Crystals that contain carbon: elastic constant C11 and volume per atom

For 8 crystals that contain carbon, we calculated the elastic constant C11 and volume per atom with PBEsol, using VASP 6.6.1, and collect the results here.

| crystal | structure | C11 (GPa) | volume per atom (Å³) |
|---|---|---|---|
| Nb2WCN2 | P-6m2 | 591.41 | 10.62 |
| Y3SnC | Pm-3m | 195.90 | 22.57 |
| CrC | rock salt | 575.82 | 8.23 |
| Lu3TlC | Pm-3m | 211.65 | 21.00 |
| Nb6CN2 | P-31m | 437.04 | 13.36 |
| AlFe3C | Pm-3m | 437.36 | 10.23 |
| TiCrC2 | R-3m | 575.95 | 8.94 |
| SiC | P6_3mc | 496.83 | 10.35 |

In this set, the volume per atom is largest for Y3SnC (22.57 Å³) and smallest for CrC (8.23 Å³). As the elastic constant C11 rises, the volume per atom mostly drops, though not in every case. Despite an elastic constant C11 of 591.41 GPa, higher than the 575.82 GPa of CrC, Nb2WCN2 has a volume per atom of 10.62 Å³, which is larger than the 8.23 Å³ of CrC.